The table below lists the density and volume per atom of 12 crystals that contain hydrogen, which I calculated with PBE in VASP. The column with the mean atomic mass comes from the formula alone.

| crystal | density (g/cm³) | mean atomic mass (u) | volume per atom (Å³) |
|---|---|---|---|
| Li3H2 (P321) | 0.7 | 4.6 | 10.3 |
| Na3H (Cu3Au type) | 1.1 | 17.5 | 25.6 |
| MnH4 (P-3m1) | 2.4 | 11.8 | 8.0 |
| SnH2 (Cmmm) | 3.5 | 40.2 | 18.9 |
| Ba2H (I4/mmm) | 4.2 | 91.9 | 36.0 |
| CoH4 (P-4m2) | 4.5 | 12.6 | 4.7 |
| Zr2H3 (I4/mmm) | 4.6 | 37.1 | 13.4 |
| AlGeSbH2 (Pmm2) | 4.6 | 44.7 | 16.1 |
| BaH (CsCl type) | 4.9 | 69.2 | 23.6 |
| Zr2H3 (P1) | 5.9 | 37.1 | 10.5 |
| BiH4 (Im-3m) | 6.0 | 42.6 | 11.8 |
| SmH3 (P1) | 6.5 | 38.3 | 9.9 |

Crystals with a higher mean atomic mass tend to have a larger volume per atom as well, though not in every case. Not every crystal fits. Compared with Na3H, BiH4 has a higher mean atomic mass (42.6 u versus 17.5 u) but a smaller volume per atom (11.8 Å³ versus 25.6 Å³).